Crystals of space group P3m1 that contain chlorine: effective electron mass, lattice parameter a and elastic constant C13

I calculated the effective electron mass, lattice parameter a and elastic constant C13 of 6 crystals of space group P3m1 that contain chlorine with PBE+D3(BJ), using VASP, and collected the results in the table below.

| crystal | electron mass (mₑ) | a (Å) | C13 (GPa) |
|---|---|---|---|
| Zn2BrCl3 | 0.344 | 3.61 | 8.7 |
| Cd2BrCl3 | 0.342 | 3.89 | 10.8 |
| As2Te2ICl | 0.233 | 3.95 | 14.3 |
| Ca2BrCl3 | 1.010 | 4.11 | 8.7 |
| Sb2Te2ICl | 0.190 | 4.18 | 13.8 |
| Bi2Te2ICl | 0.220 | 4.29 | 13.8 |

The effective electron mass is largest for Ca2BrCl3, at 1.010 mₑ, and smallest for Sb2Te2ICl, at 0.190 mₑ. The effective electron mass and the elastic constant C13 tend to run against each other: where the effective electron mass is larger, the elastic constant C13 is mostly lower. This does not hold for As2Te2ICl and Sb2Te2ICl: As2Te2ICl has the larger effective electron mass of the two, 0.233 mₑ against 0.190 mₑ, and still the higher elastic constant C13, 14.3 GPa against 13.8 GPa. In the series As2Te2ICl 0.233 mₑ, Sb2Te2ICl 0.190 mₑ, Bi2Te2ICl 0.220 mₑ, only one element changes, moving down a group of the periodic table, but the effective electron mass neither rises nor falls all the way.